## Crystals of space group Cm: band gaps

The table holds calculated band gaps for 10 crystals of space group Cm. The method was r2SCAN, and the program was the unnamed code. The atomic positions and cells had already been relaxed with PBEsol. Unlike the other values, the mean atomic mass follows directly from the formula.

```
crystal	band gap (eV)	mean atomic mass (u)
AlGa3P2N2	0.675	41
Sn2Bi2Te5	0.000	144
Ge2BiSb3Te8	0.174	124
Ti2TaCo3	0.000	76
MgCd4O5	0.550	55
CdCu5O6	0.000	44
LaGdY10	0.000	99
TaCrN2	0.000	65
MgZn3O4	1.815	36
LuAl2GaO6	3.868	39
```

On average, the band gap is 1.558 eV for the crystals that contain oxygen, of which there are 4. It is 0.142 eV for the rest. The band gap and the mean atomic mass mostly move in opposite ways. A crystal with a larger band gap usually has a lower mean atomic mass. The trend has exceptions. One is Ge2BiSb3Te8. Its band gap is 0.174 eV, above the 0.000 eV of CdCu5O6. But its mean atomic mass, 124 u, is higher than the 44 u of CdCu5O6.